For 12 crystals of space group I-4m2, the mean nearest-neighbour distance and density listed here come from calculations with PET-OMAD-S, carried out in UPET 0.3.1. The mean atomic mass listed in the table is not a result of the calculations. It follows directly from the chemical formula.

```json
[
  {"crystal": "Ga3SbN2", "mean nearest-neighbour distance (Å)": 2.1317, "mean atomic mass (u)": 59.82, "density (g/cm³)": 6.1},
  {"crystal": "In3Sb2As", "mean nearest-neighbour distance (Å)": 2.7414, "mean atomic mass (u)": 110.48, "density (g/cm³)": 5.7},
  {"crystal": "Hf4CN2", "mean nearest-neighbour distance (Å)": 2.2277, "mean atomic mass (u)": 107.71, "density (g/cm³)": 13.5},
  {"crystal": "SiGeO4", "mean nearest-neighbour distance (Å)": 1.7955, "mean atomic mass (u)": 27.45, "density (g/cm³)": 4.8},
  {"crystal": "GaIn4P5", "mean nearest-neighbour distance (Å)": 2.4951, "mean atomic mass (u)": 68.39, "density (g/cm³)": 4.7},
  {"crystal": "Al2BAsP2", "mean nearest-neighbour distance (Å)": 2.2253, "mean atomic mass (u)": 33.61, "density (g/cm³)": 3.1},
  {"crystal": "ZnBeTeSe", "mean nearest-neighbour distance (Å)": 2.3609, "mean atomic mass (u)": 70.24, "density (g/cm³)": 5.2},
  {"crystal": "ZrHfCN", "mean nearest-neighbour distance (Å)": 2.2767, "mean atomic mass (u)": 73.93, "density (g/cm³)": 10.2},
  {"crystal": "ScGeSbSe4", "mean nearest-neighbour distance (Å)": 2.7030, "mean atomic mass (u)": 79.32, "density (g/cm³)": 5.4},
  {"crystal": "Cu2AgCl3", "mean nearest-neighbour distance (Å)": 2.3319, "mean atomic mass (u)": 56.89, "density (g/cm³)": 4.6},
  {"crystal": "Ge2Pb3C", "mean nearest-neighbour distance (Å)": 2.5485, "mean atomic mass (u)": 129.81, "density (g/cm³)": 8.0},
  {"crystal": "Al2InSbP2", "mean nearest-neighbour distance (Å)": 2.4692, "mean atomic mass (u)": 58.75, "density (g/cm³)": 3.9}
]
```

There is a general trend linking the two properties. Crystals whose density is higher mostly have a mean atomic mass that is higher too. SiGeO4 and Al2InSbP2 go against the tendency: SiGeO4 has the higher density of the two (4.8 g/cm³ against 3.9 g/cm³), while its mean atomic mass is lower (27.45 u against 58.75 u). The atoms of Al2InSbP2 are heavier than those of SiGeO4, yet Al2InSbP2 comes out less dense. This is entirely down to the room they occupy, a volume per atom of 24.723 Å³ as opposed to 9.548 Å³ for SiGeO4. Among the 3 entries that contain carbon, the mean density is 10.6 g/cm³, while for the others it is 4.8 g/cm³.